Using LAK in VASP, we calculated the band gaps of 6 crystals of space group C2/c that contain germanium, and the results are collected in the table below. Before any of these values were calculated, the structures were relaxed using PBEsol. The figure for mean atomic mass is no product of the calculations: the formula fixes it.

| crystal | band gap (eV) | mean atomic mass (u) |
|---|---|---|
| MgGeO3 | 3.59 | 28.99 |
| Ge2SnO6 | 3.07 | 40.00 |
| SiGe | 1.09 | 50.36 |
| Ag2GeO2 | 1.68 | 64.07 |
| CoNiRuGe6 | 0.00 | 72.72 |
| Au2GeO2 | 1.24 | 99.71 |

For band gap, MgGeO3 sits at the upper end of the table with 3.59 eV and CoNiRuGe6 at the lower end with 0.00 eV. As a loose trend, the mean atomic mass is lower in those crystals whose band gap is larger. The trend is not without exceptions. The band gap of Ag2GeO2 is larger than that of SiGe, 1.68 eV compared with 1.09 eV, but the mean atomic mass of Ag2GeO2 is higher: 64.07 u against 50.36 u.